**Minimum direct gap and mean nearest-neighbour distance calculated for sheets that contain germanium**

Using VASP, we computed the minimum direct gap and mean nearest-neighbour distance of 9 sheets that contain germanium at the rev-vdW-DF2 level. The results are listed in the table.

<table>
<tr><th>crystal</th><th>form</th><th>minimum direct gap (eV)</th><th>mean nearest-neighbour distance (Å)</th></tr>
<tr><td>Ge2TeSe</td><td>3 layers</td><td>0.5</td><td>2.6343</td></tr>
<tr><td>CdGeSe2</td><td>single layer</td><td>0.3</td><td>2.6064</td></tr>
<tr><td>La2GeBr2</td><td>2 layers</td><td>0.4</td><td>3.0702</td></tr>
<tr><td>Ge5Sn3Se5S3</td><td>single layer</td><td>1.0</td><td>2.5595</td></tr>
<tr><td>ScGeSbSe4</td><td>single layer</td><td>0.9</td><td>2.6982</td></tr>
<tr><td>Ge6Sn2Se5S3</td><td>2 layers</td><td>0.9</td><td>2.5419</td></tr>
<tr><td>GePbO2</td><td>single layer</td><td>2.7</td><td>2.0019</td></tr>
<tr><td>Ge3Sb2O9</td><td>single layer</td><td>4.0</td><td>1.7908</td></tr>
<tr><td>GeC</td><td>parallel, C over C</td><td>1.4</td><td>1.8652</td></tr>
</table>

Of all entries, the minimum direct gap is largest for Ge3Sb2O9, at 4.0 eV, and smallest for CdGeSe2, at 0.3 eV. The minimum direct gap and the mean nearest-neighbour distance are inversely correlated: where the minimum direct gap is larger, the mean nearest-neighbour distance is usually smaller. This trend is not without exceptions. ScGeSbSe4 has a larger minimum direct gap than CdGeSe2 (0.9 eV against 0.3 eV), yet its mean nearest-neighbour distance is larger (2.6982 Å against 2.6064 Å).